This table holds the band gap, volume per atom and density for 21 crystals that contain magnesium. None of it is measured: the numbers were computed with PBEsol, using VASP. Unlike the other columns, the mean atomic mass is simply worked out from the formula.

```
crystal               band gap (eV)  volume per atom (Å³)  density (g/cm³)  mean atomic mass (u)
MgAg2SiTe4 (I-4)               0.82                  30.4              5.3                 97.32
Ba2Mg4PbSb3 (P-4m2)            0.00                  29.5              5.3                 94.44
Mg3Cd2Hg5TeSeS8 (Pm)           0.00                  25.7              5.7                 88.19
MgAg2GeSe4 (Aem2)              0.00                  25.5              5.1                 78.57
YMg2 (P6_3/mmc)                0.00                  25.3              3.0                 45.84
Mg2TeSe (P4/mmm)               0.71                  23.1              4.6                 63.80
Mg3CdS4 (P-43m)                2.62                  23.1              2.8                 39.20
LuYMgGe2 (Cmmm)                0.00                  21.1              6.8                 86.69
CaMgS2 (R-3m)                  2.55                  19.8              2.7                 32.13
Mg3Mn (Cu3Au type)             0.00                  19.2              2.8                 31.96
MgAuAs (P6_3mc)                0.00                  19.1              8.6                 98.73
MgAl2 (CdI2 type)              0.00                  18.1              2.4                 26.09
MgF2 (Imma)                    6.53                  18.1              1.9                 20.77
Mg2Ni3P (R-3m)                 0.00                  12.5              5.6                 42.61
MgCdCu2O4 (Pm)                 0.00                  12.4              5.5                 40.98
Pr2MgSnO6 (P4/mmm)             0.00                  12.4              7.0                 52.08
MgZn4O5 (R3m)                  0.90                  11.8              5.1                 36.58
MgZn3O4 (I-42m)                1.26                  11.8              5.0                 35.56
MgSc2HfO6 (R3)                 4.57                  11.5              5.6                 38.87
Mg4ZrGeO8 (C2/m)               2.73                  11.1              4.1                 27.79
Mg2TiMnO6 (P4/mmm)             0.00                  10.4              3.9                 24.74
```

- Of all the entries, MgAg2SiTe4 has the largest volume per atom, at 30.4 Å³, and Mg2TiMnO6 has the smallest, at 10.4 Å³.
- The mean atomic mass and the volume per atom mostly rise together here, with a few crystals out of step.
- For Pr2MgSnO6 and CaMgS2 the rule breaks down. The mean atomic mass is 52.08 u for Pr2MgSnO6 and 32.13 u for CaMgS2, while the volume per atom is 12.4 Å³ for Pr2MgSnO6 and 19.8 Å³ for CaMgS2, so the volume per atom of Pr2MgSnO6 is smaller.
- Another case is MgSc2HfO6 against MgF2. With 38.87 u, MgSc2HfO6 has a higher mean atomic mass than MgF2 with 20.77 u, and still the volume per atom of MgSc2HfO6, 11.5 Å³, is smaller than that of MgF2, 18.1 Å³.
- Split the table in two: the 7 crystals that contain oxygen average 11.6 Å³ in volume per atom, and the rest average 22.2 Å³.
- For MgAg2SiTe4 the mean atomic mass is 97.32 u and the volume per atom is 30.4 Å³. For MgAuAs the mean atomic mass is almost the same, 98.73 u, but the volume per atom is 19.1 Å³.

Expect band gaps from PBEsol to be smaller than measured ones in most cases.